Selected crystals that contain hydrogen: calculated band gap, density and effective hole mass

The table lists the band gap, density and effective hole mass of 9 crystals that contain hydrogen, calculated with PBEsol in VASP. The column of mean atomic mass is obtained directly from the composition.

```
crystal    structure  band gap (eV)  mean atomic mass (u)  density (g/cm³)  hole mass (mₑ)
WSnH2O6          R-3          2.199                  40.1            7.474            1.10
CaLiGeHO4       P2_1          3.896                  23.1            3.386            1.77
LiNb2HO6          R3          2.978                  29.0            5.009            1.71
NaCuH2Se2         C2          1.890                  41.1            3.285            1.14
Cs2ScInH6      Fm-3m          0.965                  43.2            3.905            0.64
ZnCdB4H16       Cmm2          3.617                  10.8            2.127            0.89
Sr3ReH7     P6_3/mmc          0.787                  41.5            4.586            2.21
TeH2O3            P1          3.253                  29.6            4.524            2.40
Mg3CdH8         Cmmm          2.113                  16.1            2.571            0.81
```

The table shows a broad inverse relation between mean atomic mass and band gap: a higher mean atomic mass usually accompanies a smaller band gap. Counter to this, TeH2O3 combines a higher mean atomic mass than Mg3CdH8 (29.6 u against 16.1 u) with a larger band gap (3.253 eV against 2.113 eV).

The band gap ranges from 0.787 eV for Sr3ReH7 to 3.896 eV for CaLiGeHO4. Crystals that contain oxygen (4 in the table) average 3.082 eV in band gap, against 1.874 eV for the others. Whether each of these crystals can actually be made is not determined by such calculations, and some are known only on paper.